**Table of computed net spin moment per atom, mean nearest-neighbour distance and formation energy for crystals of space group F-43m**

We compute the net spin moment per atom, mean nearest-neighbour distance and formation energy of 9 crystals of space group F-43m with PBEsol, using Quantum ESPRESSO, and collect the results in the table below. The mean atomic mass column reflects the composition only and is not a result of the calculations.

| crystal | net moment per atom (μB) | mean nearest-neighbour distance (Å) | mean atomic mass (u) | formation energy (eV/atom) |
|---|---|---|---|---|
| BaSrZrVO6 | 0.100 | 2.1239 | 46.31 | −3.08 |
| AlCu2Mo | 0.255 | 2.5781 | 62.51 | 0.19 |
| TiNi4SiO8 | 0.571 | 1.8242 | 31.34 | −1.61 |
| TiCoNiRu | 0.668 | 2.5294 | 66.64 | −0.16 |
| Co2AgSn | 0.720 | 2.6587 | 86.11 | 0.33 |
| ZnCr4FeS8 | 1.126 | 2.3116 | 41.83 | −0.67 |
| FeCoNi2 | 1.392 | 2.4034 | 58.04 | 0.04 |
| MnCr4FeS8 | 1.462 | 2.3199 | 41.09 | −0.62 |
| CrCdFeCo | 1.818 | 2.6063 | 69.80 | 0.54 |

A higher formation energy mostly goes with a larger mean nearest-neighbour distance in this set. One exception is TiNi4SiO8: its formation energy is higher than that of BaSrZrVO6 (−1.61 eV/atom against −3.08 eV/atom), yet its mean nearest-neighbour distance is smaller (1.8242 Å against 2.1239 Å). Of all entries, Co2AgSn shows the largest mean nearest-neighbour distance, at 2.6587 Å, while TiNi4SiO8 shows the smallest mean nearest-neighbour distance, at 1.8242 Å.